## Values of mean nearest-neighbour distance and band gap in crystals that contain magnesium

The following table gives calculated mean nearest-neighbour distance and band gap for 10 crystals that contain magnesium. The calculations used LDA as implemented in SIESTA 5.4.2.

| crystal | structure | mean nearest-neighbour distance (Å) | band gap (eV) |
|---|---|---|---|
| Mg3Sn | Cu3Au type | 3.1162 | 0.0 |
| Mg2Pb | antifluorite | 2.9386 | 0.0 |
| Mg6As3P | R-3m | 2.6102 | 0.5 |
| MgZnSi | half-Heusler | 2.5951 | 0.0 |
| MgZnCl4 | C2/m | 2.4524 | 4.6 |
| Mg3CO | Cmme | 2.1702 | 0.0 |
| Mg3ZnO4 | Pmmm | 2.0877 | 3.2 |
| MgZn2O3 | P3m1 | 1.9550 | 1.5 |
| MgAl2O4 | spinel | 1.9114 | 5.5 |
| Mg4SiGe2SnN8 | P1 | 1.8887 | 2.7 |

As the mean nearest-neighbour distance increases, the band gap tends to decrease. One departure from the trend concerns MgZnCl4 and MgZn2O3. The mean nearest-neighbour distance is 2.4524 Å for MgZnCl4 and 1.9550 Å for MgZn2O3, while the band gap is 4.6 eV and 1.5 eV respectively, so the band gap of MgZnCl4 is larger. Another counterexample is Mg6As3P, whose mean nearest-neighbour distance is larger than that of Mg3CO (2.6102 Å against 2.1702 Å), while its band gap, at 0.5 eV, is larger than the 0.0 eV of Mg3CO.